Elastic constant C44, entropy at 298 K and elastic constant C11 of crystals that contain indium

Here are 6 crystals that contain indium with their elastic constant C44, entropy at 298 K and elastic constant C11, all calculated with PBEsol in VASP.

| crystal | C44 (GPa) | entropy at 298 K (J/(K·mol of atoms)) | C11 (GPa) |
|---|---|---|---|
| InB2N3 (P3m1) | 96.96 | 11 | 327 |
| Sc3InN4 (I4/mmm) | 150.21 | 18 | 370 |
| AlIn2As3 (I-4m2) | 39.17 | 35 | 108 |
| AlIn3As4 (P-4m2) | 37.82 | 36 | 103 |
| InAgS2 (I-42d) | 23.08 | 38 | 75 |
| AlIn3Sb4 (P-43m) | 29.08 | 42 | 65 |

AlIn3Sb4 has the lowest elastic constant C11, 65 GPa, and Sc3InN4 the highest, 370 GPa. As a rule, though not a strict one, a crystal with a higher entropy at 298 K has a lower elastic constant C11. Sc3InN4 and InB2N3 go against this: Sc3InN4 has the higher entropy at 298 K (18 J/(K·mol of atoms) against 11 J/(K·mol of atoms)), yet its elastic constant C11 is higher, 370 GPa against 327 GPa. Averaged over the crystals that contain aluminium, 3 in all, the elastic constant C11 is 92 GPa. For the rest it is 257 GPa.